Calculated substitution energy, distance to the site's neighbours and change in volume per atom for point defects in crystals that contain aluminium

Each row is one of 10 point defects in crystals that contain aluminium. The columns give substitution energy, distance to the site's neighbours and change in volume per atom. Every value was calculated with PBEsol, using the unnamed code.

\begin{tabular}{lrrrrr}
\hline
crystal & crystal structure & defect & substitution energy (eV) & mean distance to neighbours (Å) & change in volume (\%) \\
\hline
Al4Ni3Rh & P4/mmm & Mn-doped, cell of 32 atoms & 0.906 & 2.4613 & 0.03 \\
Nb4Al3 & P6/mmm & Zn-doped, cell of 28 atoms & 0.150 & 2.7880 & -0.39 \\
ZnAlNO & Pca2\_1 & As-doped, cell of 32 atoms & 3.721 & 2.2969 & 5.02 \\
AlN & wurtzite & Li-doped, cell of 72 atoms & 5.905 & 2.0500 & 0.45 \\
Al2Ru & Fddd & Ga-doped, cell of 48 atoms & 0.328 & 2.6440 & 0.01 \\
Al4NiRu3 & Im-3m & Pt-doped, cell of 32 atoms & -0.966 & 2.6075 & 0.89 \\
AlGa5P3N3 & P3m1 & C-doped, cell of 48 atoms & 1.272 & 2.0170 & -0.35 \\
AlGaIn2Sb4 & P3m1 & Zn-doped, −2.4\% biaxial strain in the (0001) plane, cell of 32 atoms & -0.086 & 2.5945 & -0.61 \\
Al3GaO6 & R3 & Zn-doped, cell of 40 atoms & 3.072 & 2.0585 & 0.40 \\
MnAl12 & Im-3 & Zn-doped, cell of 26 atoms & 0.149 & 2.7555 & -0.46 \\
\hline
\end{tabular}

Sorting by distance to the site's neighbours roughly reverses the order by substitution energy. The crystals with a larger distance to the site's neighbours mostly show a lower substitution energy. Zn-doped Nb4Al3 goes against this trend. Its distance to the site's neighbours is larger than that of Pt-doped Al4NiRu3, 2.7880 Å against 2.6075 Å. Yet its substitution energy is higher, 0.150 eV against −0.966 eV. One more case is As-doped ZnAlNO against C-doped AlGa5P3N3. For distance to the site's neighbours, As-doped ZnAlNO has 2.2969 Å and C-doped AlGa5P3N3 has 2.0170 Å. For substitution energy, As-doped ZnAlNO has 3.721 eV and C-doped AlGa5P3N3 has 1.272 eV. As-doped ZnAlNO thus combines the larger distance to the site's neighbours with the higher substitution energy. Compare Li-doped AlN and Zn-doped Al3GaO6. Their distances to the site's neighbours are 2.0500 Å and 2.0585 Å, nearly equal. Their substitution energies are 5.905 eV and 3.072 eV, clearly apart. The highest substitution energy belongs to Li-doped AlN, at 5.905 eV. The lowest belongs to Pt-doped Al4NiRu3, at −0.966 eV. A mean substitution energy of 3.633 eV holds for the 3 crystals that contain nitrogen. The remaining ones average 0.508 eV.

The defects are neutral. Their energies refer to atoms exchanged with the pure elements.